**Computed band gap, ionisation energy and electron affinity for films that contain magnesium**

The table we put together listed the band gap, ionisation energy and electron affinity of 13 films that contain magnesium, all calculated with HISS in the unnamed code. The geometries came from an earlier relaxation with HSE06.

| crystal | crystal structure | film | band gap (eV) | ionisation energy (eV) | electron affinity (eV) |
|---|---|---|---|---|---|
| MgTiO3(11-20) | R3c | 10.1 Å | 5.334 | 8.7 | 3.38 |
| La2MgMnO6(11-20) | R-3 | 11.0 Å | 3.844 | 7.6 | 3.76 |
| MgNiO3(0001) | R-3 | 13.5 Å | 3.382 | 8.9 | 5.47 |
| MgZn2P2(11-20) | P-3m1 | 9.8 Å | 1.524 | 5.1 | 3.60 |
| SrMg2As2(11-20) | P-3m1 | 4.4 Å | 2.243 | 4.9 | 2.62 |
| La2MgHfO6(11-20) | R-3 | 11.4 Å | 5.810 | 7.3 | 1.45 |
| Mg2CdHgTe4(11-20) | P3m1 | 9.2 Å | 2.635 | 6.2 | 3.52 |
| Mg2V2O7(110) | C2/m | 15.1 Å | 5.110 | 9.2 | 4.13 |
| Mg2ZnCdSe4(100) | I-42m | 14.8 Å | 1.817 | 7.0 | 5.15 |
| Mg2CdSeS2(010) | Cmc2_1 | 7.1 Å | 3.943 | 7.2 | 3.26 |
| Sr2MgSb2(100) | Cmc2_1 | 9.5 Å | 1.201 | 4.1 | 2.85 |
| MgHgTe2(110) | I-42d | 13.7 Å | 2.321 | 6.1 | 3.76 |
| MgSiO3(110) | Cmcm | 7.7 Å | 5.419 | 7.7 | 2.29 |

When we lined up band gap against ionisation energy, the crystals with a larger band gap mostly had a higher ionisation energy too, though not in every case. La2MgHfO6(11-20) and MgNiO3(0001) were among the cases that broke the trend. With 5.810 eV, La2MgHfO6(11-20) had a band gap that was larger than the 3.382 eV of MgNiO3(0001), and still its ionisation energy of 7.3 eV was lower than the 8.9 eV of MgNiO3(0001).

Another case like that was MgHgTe2(110) versus Mg2ZnCdSe4(100). The band gap of MgHgTe2(110) came out at 2.321 eV and that of Mg2ZnCdSe4(100) at 1.817 eV, so MgHgTe2(110) was ahead there, but the ionisation energy of MgHgTe2(110) was lower at 6.1 eV, compared with 7.0 eV for Mg2ZnCdSe4(100). The highest ionisation energy in the table belonged to Mg2V2O7(110) (9.2 eV), and the lowest ionisation energy belonged to Sr2MgSb2(100) (4.1 eV).